The following table gathers calculated bulk modulus and maximum zone-centre phonon frequency without LO shift for 9 crystals that contain yttrium. The calculations were performed in MACE at the MACE-MPA-0 level.

| crystal | structure | bulk modulus (GPa) | max. phonon at Γ, no LO shift (cm⁻¹) |
|---|---|---|---|
| YScAl2O6 | Fm-3m | 202 | 881.17 |
| Y4GaAgHg2 | R-3m | 62 | 127.49 |
| YAlInN3 | P3m1 | 166 | 567.73 |
| YAlRu3Si | P6_3/mmc | 159 | 365.63 |
| LaYTi2O6 | P4/mmm | 210 | 638.19 |
| YScInN3 | Imm2 | 172 | 508.26 |
| YZnAlPd | F-43m | 92 | 209.46 |
| YScP2 | P4/mmm | 95 | 324.62 |
| Y3Sb2S | P-3m1 | 64 | 206.90 |

- In most cases, the crystal with the higher maximum zone-centre phonon frequency without LO shift of a given pair is also the one with the higher bulk modulus.
- Compare YScAl2O6 with LaYTi2O6. With 881.17 cm⁻¹ against 638.19 cm⁻¹, YScAl2O6 has a higher maximum zone-centre phonon frequency without LO shift, yet its bulk modulus of 202 GPa is lower than the 210 GPa of LaYTi2O6.
- At 210 GPa, the bulk modulus of LaYTi2O6 is the highest in the table, whereas that of Y4GaAgHg2, at 62 GPa, is the lowest.